### A table of crystals of space group C222 that contain arsenic with their lattice parameter b, lattice parameter a and density

For 8 crystals of space group C222 that contain arsenic, the table gives the lattice parameter b, lattice parameter a and density. These are calculated values, obtained with GFN1-xTB in tblite 0.8.0. The mean atomic mass is fixed by the composition, so it is given here without any calculation.

| crystal | b (Å) | mean atomic mass (u) | a (Å) | density (g/cm³) |
|---|---|---|---|---|
| Al4Ga2As4PN | 16.1044 | 49.3 | 5.50 | 4.052 |
| Al3As2P | 16.6854 | 43.6 | 5.56 | 3.368 |
| Al4GaInAs6 | 16.7255 | 61.8 | 5.69 | 4.538 |
| Al2Ga3InAs6 | 17.0987 | 69.0 | 5.71 | 4.916 |
| Ga2InAs3 | 17.1926 | 79.8 | 5.84 | 5.435 |
| In3AsP2 | 17.9974 | 80.2 | 6.00 | 4.928 |
| In3As2P | 18.1027 | 87.5 | 6.04 | 5.282 |
| In6SbAsP4 | 18.2307 | 84.1 | 6.06 | 5.003 |

Of all the crystals in the table, In6SbAsP4 has the largest lattice parameter b, 18.2307 Å, and Al4Ga2As4PN the smallest, 16.1044 Å. In this table the ranking by lattice parameter a and the ranking by lattice parameter b are identical. Of the crystals in the table, 4 contain aluminium. Their mean lattice parameter b is 16.6535 Å, while that of the others is 17.8808 Å.